Notes on point defects in crystals that contain carbon: change in volume per atom and distance to the site's neighbours

Calculations with SevenNet-l3i5 in SevenNet give the change in volume per atom and distance to the site's neighbours of 10 point defects in crystals that contain carbon. The table collects the results.

\begin{tabular}{lrrrr}
\hline
crystal & crystal structure & defect & change in volume (\%) & mean distance to neighbours (Å) \\
\hline
TaMoCN & P3m1 & Ti-doped, cell of 32 atoms & -0.54 & 2.2210 \\
TiCrC2 & R-3m & N-doped, cell of 28 atoms & -0.17 & 2.0967 \\
Si3Ge2Sn2C3 & R3m & Sb-doped, cell of 40 atoms & 0.28 & 2.1771 \\
Ta2NbCN2 & Pm & Hf-doped, cell of 36 atoms & 0.35 & 2.2096 \\
SiSnC2 & P3m1 & Pb-doped, cell of 48 atoms & 0.60 & 2.2250 \\
ZrSiC2 & P3m1 & 11.1\% Ga & 1.42 & 2.1193 \\
TaNbC2 & P-6m2 & P-doped, cell of 32 atoms & 2.87 & 2.4030 \\
TaAlSiC & R3m & 25\% Ag & 2.96 & 2.4833 \\
WSiC2 & R3m & 7.14\% P & 3.40 & 2.2081 \\
BAsC2 & Pmm2 & 6.25\% O, +1\% biaxial strain in the (100) plane & 3.75 & 1.9867 \\
\hline
\end{tabular}

At the top of the range lies BAsC2 with 6.25% O, with a change in volume per atom of 3.75 %. At the bottom lies Ti-doped TaMoCN, with -0.54 %. Here the distance to the site's neighbours does not follow the change in volume per atom in any clear way.